## Crystals that contain nickel: mean nearest-neighbour distance, formation energy and density

For 7 crystals that contain nickel, mean nearest-neighbour distance, formation energy and density as calculated with PBE using GPAW 26.7.0. Unlike the other columns, mean atomic mass follows directly from the formula.

| crystal | structure | mean nearest-neighbour distance (Å) | formation energy (eV/atom) | mean atomic mass (u) | density (g/cm³) |
|---|---|---|---|---|---|
| RbNiF3 | cubic perovskite | 2.2333 | -2.1534 | 40.23 | 4.8 |
| AlNi | CsCl type | 2.5073 | -0.6565 | 42.84 | 5.9 |
| ZrTi3Ni4Sn4 | P-43m | 2.5851 | -0.5734 | 78.70 | 7.3 |
| Al2NiCu | Heusler | 2.5440 | -0.4375 | 44.05 | 5.8 |
| YNi2 | cubic Laves | 2.6844 | -0.4346 | 68.76 | 7.4 |
| CoNiRu2Si8 | P4mm | 2.3760 | -0.3362 | 45.37 | 5.3 |
| Zn3Ni3AuPt | P-4m2 | 2.6543 | -0.2091 | 95.53 | 11.8 |

Formation energy ranges from -2.1534 eV/atom for RbNiF3 to -0.2091 eV/atom for Zn3Ni3AuPt. Crystals with a higher formation energy mostly have a higher mean atomic mass.

An exception is CoNiRu2Si8: its formation energy is higher than that of ZrTi3Ni4Sn4 (-0.3362 eV/atom against -0.5734 eV/atom), yet its mean atomic mass is lower (45.37 u against 78.70 u). Al2NiCu and YNi2 have nearly the same formation energy (-0.4375 eV/atom, -0.4346 eV/atom) but clearly different mean atomic mass (44.05 u, 68.76 u).